We calculated the outward shift of the neighbours and defect formation energy of 11 point defects in crystals that contain silicon. The method was PBEsol. The program was VASP 6.6.1. The results are collected in the table below.

```
crystal	crystal structure	defect	mean outward shift of neighbours (Å)	defect formation energy (eV)
Ti3MoSi4	Pm	Ti-on-Mo antisite, cell of 32 atoms	-0.001	-1.115
HfWSi4Sn2O16	P-4m2	Hf-on-Si antisite (site 2 of 3), cell of 24 atoms	0.229	-0.495
Pt2Si	I4/mmm	Si-on-Pt antisite, cell of 24 atoms	-0.012	1.048
Li2Si	R-3m	Si vacancy, cell of 23 atoms	-0.334	1.143
Si3Ge2C	I-4m2	C-on-Si antisite (next to 4 Ge), cell of 30 atoms	-0.285	1.152
Si7C	Amm2	Si vacancy (site 3 of 5), cell of 31 atoms	0.595	1.907
CoIrSi2	P2_1	Si-on-Co antisite, cell of 32 atoms	0.036	3.590
TaSi4C5	P3m1	C-on-Si antisite (site 3 of 4), cell of 40 atoms	-0.234	3.883
Si4SnC5	R3m	C-on-Si antisite (site 3 of 4), cell of 40 atoms	-0.192	4.452
WSi2	I4/mmm	W-on-Si antisite, cell of 27 atoms	0.017	5.469
Si3GeO8	Pmmm	Si vacancy (site 3 of 3), cell of 35 atoms	0.138	14.265
```

Let us start with the outward shift of the neighbours. The Si vacancy in Si7C has the largest outward shift of the neighbours in the table, at 0.595 Å. The Si vacancy in Li2Si has the smallest, at -0.334 Å. Sorting the crystals by defect formation energy does not sort them by outward shift of the neighbours. No clear link between the two appears here. Two points about the defects. They carry no charge. Their energies are for atoms exchanged with the pure elements.